For 10 crystals that contain tungsten, we calculated the mean nearest-neighbour distance and density with LDA in VASP, and the results are collected in the table below. Mean atomic masses were taken from the formulas and are not results of the calculations. With LDA, calculated volumes tend to be slightly too small, and the densities correspondingly slightly too high.

| crystal | structure | mean atomic mass (u) | mean nearest-neighbour distance (Å) | density (g/cm³) |
|---|---|---|---|---|
| MgPt2W | P4/mmm | 149.6 | 2.7467 | 16.524 |
| AgW | Cmmm | 145.9 | 2.6399 | 15.391 |
| VW | Cmmm | 117.4 | 2.5995 | 13.883 |
| NbWCN | Pmn2_1 | 75.7 | 2.1735 | 12.112 |
| WMo3N4 | P-3m1 | 66.0 | 2.1417 | 11.246 |
| WTeSe | R3m | 130.1 | 2.5850 | 9.839 |
| SrWSeO2 | P4/mmm | 76.5 | 2.2702 | 7.831 |
| TaWS4 | P-6m2 | 82.2 | 2.4192 | 7.664 |
| ZrWSi4 | F222 | 64.6 | 2.5378 | 7.376 |
| WMoS4 | P-3m1 | 68.0 | 2.3864 | 6.602 |

There is a clear tendency for the mean atomic mass to be higher in crystals whose mean nearest-neighbour distance is larger. Exceptions do occur. ZrWSi4 has a larger mean nearest-neighbour distance than NbWCN (2.5378 Å against 2.1735 Å), yet its mean atomic mass is lower (64.6 u against 75.7 u). At 2.7467 Å, the mean nearest-neighbour distance of MgPt2W is the largest in the table. That of WMo3N4, 2.1417 Å, is the smallest.